Table of elastic constant C44 and mean nearest-neighbour distance for crystals of the Cu3Au type

Calculations with MACE-MPA-0 in MACE give the elastic constant C44 and mean nearest-neighbour distance listed below for 9 crystals of the Cu3Au type.

<table>
<tr><th>crystal</th><th>C44 (GPa)</th><th>mean nearest-neighbour distance (Å)</th></tr>
<tr><td>LiPt3</td><td>101.45</td><td>2.730</td></tr>
<tr><td>YAl3</td><td>69.37</td><td>3.017</td></tr>
<tr><td>YSn3</td><td>27.83</td><td>3.340</td></tr>
<tr><td>SrCa3</td><td>14.55</td><td>4.005</td></tr>
<tr><td>LaGe3</td><td>42.87</td><td>3.148</td></tr>
<tr><td>VZn3</td><td>94.52</td><td>2.708</td></tr>
<tr><td>LaBi3</td><td>14.48</td><td>3.546</td></tr>
<tr><td>TiNi3</td><td>113.11</td><td>2.552</td></tr>
<tr><td>Ti3Zn</td><td>63.37</td><td>2.838</td></tr>
</table>

In most cases, the crystals with a higher elastic constant C44 are those with a smaller mean nearest-neighbour distance. An exception is found in LiPt3 and VZn3: although the elastic constant C44 of LiPt3 is higher (101.45 GPa against 94.52 GPa), its mean nearest-neighbour distance is larger than that of VZn3 (2.730 Å against 2.708 Å). Of all crystals listed, TiNi3 has the highest elastic constant C44 (113.11 GPa), while LaBi3 has the lowest (14.48 GPa).